## Calculated volume per atom and formation energy for crystals of space group I-4

We ran SevenNet-0 calculations in SevenNet 0.13.0 on 9 crystals of space group I-4, and what you see in the table are the resulting volume per atom and formation energy.

| crystal | volume per atom (Å³) | formation energy (eV/atom) |
|---|---|---|
| Ga2CuAgSe4 | 24.18 | −0.469 |
| Si9Ge | 20.69 | −0.004 |
| InCu2BS4 | 17.63 | −0.408 |
| SiO2 | 16.70 | −2.842 |
| BaHfSnPbO6 | 14.40 | −2.432 |
| ZrTiSn2O8 | 11.43 | −2.345 |
| Zr2HfTiO8 | 11.31 | −3.327 |
| ZrHfGeSnO8 | 11.26 | −2.550 |
| ZrHfSiGeO8 | 10.34 | −2.840 |

Now compare formation energy with volume per atom: crystals with a higher formation energy mostly have a larger volume per atom too. Against the trend, ZrTiSn2O8 has a higher formation energy than SiO2, −2.345 eV/atom against −2.842 eV/atom, and a volume per atom that is smaller, 11.43 Å³ against 16.70 Å³. Likewise for ZrHfSiGeO8 and Zr2HfTiO8: ZrHfSiGeO8 comes with the higher formation energy (−2.840 eV/atom versus −3.327 eV/atom), and still the volume per atom of ZrHfSiGeO8 is smaller than that of Zr2HfTiO8, 10.34 Å³ as opposed to 11.31 Å³.